The table below lists the electron affinity, band gap and ionisation energy of 9 films with (10-10) faces, which I calculated with PBEsol in VASP. I should add that the structures themselves were relaxed earlier with PBE, not with the method used for these values.

| crystal | crystal structure | film | electron affinity (eV) | band gap (eV) | ionisation energy (eV) |
|---|---|---|---|---|---|
| KAlMo2O8(10-10) | P-3m1 | 9.7 Å | 5.78 | 0.59 | 6.371 |
| HgSe(10-10) | P3_221 | 12.4 Å | 4.46 | 1.27 | 5.739 |
| InP(10-10) | wurtzite | 14.5 Å | 4.35 | 0.81 | 5.156 |
| Cs2BrCl(10-10) | R-3m | 7.4 Å | 1.37 | 3.70 | 5.068 |
| GaAs(10-10) | wurtzite | 14.1 Å | 4.29 | 0.62 | 4.910 |
| SiC(10-10) | wurtzite | 13.4 Å, H-capped | 2.42 | 2.48 | 4.901 |
| SiGe(10-10) | wurtzite | 10.3 Å, H-capped | 3.64 | 0.77 | 4.405 |
| B6As2PN3(10-10) | P31m | 13.4 Å | 4.03 | 0.25 | 4.282 |
| BaLiBi(10-10) | P-62m | 7.3 Å | 2.42 | 0.40 | 2.820 |

On the whole, crystals with a larger electron affinity also have a higher ionisation energy, though the rule is not strict. I would point to B6As2PN3(10-10) and Cs2BrCl(10-10) as a case that goes against this. Although B6As2PN3(10-10) has the larger electron affinity (4.03 eV, compared with 1.37 eV), its ionisation energy (4.282 eV) is lower than that of Cs2BrCl(10-10) (5.068 eV). If we sort the table by electron affinity, Cs2BrCl(10-10) comes at one end with 1.37 eV and KAlMo2O8(10-10) at the other with 5.78 eV.